We calculate the minimum direct gaps of 12 crystals that contain scandium with HSE06, using Quantum ESPRESSO, and collect the values in the table below. A relaxation with PBEsol provides the crystal structures used here. The mean atomic mass is given by the formula and is not a calculated result.

\begin{tabular}{lrrr}
\hline
crystal & structure & mean atomic mass (u) & minimum direct gap (eV) \\
\hline
ScF3 & ReO3 type & 25.5 & 9.31 \\
ScPO4 & I4\_1/amd & 23.3 & 7.07 \\
ScAlSi2O7 & C2 & 21.8 & 6.70 \\
LaYScAlO6 & R3 & 39.6 & 6.27 \\
KScO2 & R-3m & 29.0 & 5.84 \\
Sc2O3 & P-3m1 & 27.6 & 5.67 \\
LaScO3 & P3m1 & 46.4 & 5.35 \\
LuMgScO4 & I4mm & 44.0 & 4.80 \\
CuScO2 & P6\_3/mmc & 35.1 & 3.93 \\
ScNbO4 & P-4m2 & 33.6 & 3.58 \\
ScAuO2 & P6\_3/mmc & 68.5 & 3.09 \\
Ba2ScNbO6 & Amm2 & 50.9 & 2.80 \\
\hline
\end{tabular}

ScF3 has the largest minimum direct gap in the table, 9.31 eV, and Ba2ScNbO6 has the smallest, 2.80 eV. The mean atomic mass and the minimum direct gap largely run against each other: a higher mean atomic mass usually comes with a smaller minimum direct gap. The tendency does not hold for LaScO3 and ScNbO4. With 46.4 u against 33.6 u, LaScO3 has the higher mean atomic mass, yet its minimum direct gap is larger: 5.35 eV against 3.58 eV. The same happens for ScF3 and ScAlSi2O7. Here ScF3 has the higher mean atomic mass of the two, 25.5 u against 21.8 u for ScAlSi2O7, and yet its minimum direct gap is larger, at 9.31 eV compared with 6.70 eV. These results say nothing about whether each crystal can actually be synthesised. Some exist only as computed structures.